Calculated maximum atomic spin moment and work function of films that contain cobalt

Using VASP, I obtained the maximum atomic spin moment and work function of 19 films that contain cobalt at the PBE level. These calculated values are listed in the table.

```
crystal            crystal structure                     film  max. spin moment of an atom (μB)  work function (eV)
CoNiPt2(110)                    Pmmm                    8.7 Å                              2.00                 5.2
CoNiCuIr(110)                   Pmm2                    4.2 Å                              1.81                 5.1
MnCoB2(100)                   Pmn2_1                    9.1 Å                              2.91                 4.9
FeCoNi2(110)                    Pmm2                    8.1 Å                              2.87                 4.9
CoAs(010)                       Pnma                    3.5 Å                              0.00                 4.9
Fe3Co(010)                         –   8 Å, Co at the surface                              2.75                 4.8
Fe3Co5W2(010)                      –   10 Å, W at the surface                              2.66                 4.8
Al6Co5Ni5Cu4(110)                  –  10 Å, Cu at the surface                              1.20                 4.8
CoNi2Cu(110)                    P4mm                    5.3 Å                              1.88                 4.8
Fe3Co2Ni(11-20)                P-3m1                    8.0 Å                              2.96                 4.8
CoIrRu(100)                     Imm2                    5.4 Å                              1.61                 4.7
Fe3CoNi2(010)                   C2/m                    5.4 Å                              2.94                 4.7
CaCo2As2(100)                 I4/mmm                    4.0 Å                              0.01                 4.6
MnAlCoCu(110)                   P4mm                    6.3 Å                              3.64                 4.6
CoRh(11-20)                     R-3m                    5.3 Å                              2.03                 4.5
MnGaCo2(110)                 Heusler                    4.0 Å                              3.62                 4.4
AlCo(11-20)                     R-3m                    6.8 Å                              1.12                 4.1
Fe5Co2(001)                        –  10 Å, Co at the surface                              2.52                 4.1
ScHfCo2(110)                 Heusler                    8.9 Å                              0.29                 4.0
```

Across this set, the maximum atomic spin moment does not follow the work function in any clear way. Of the crystals in the table, MnAlCoCu(110) has the largest maximum atomic spin moment, 3.64 μB, and CoAs(010) has the smallest, 0.00 μB.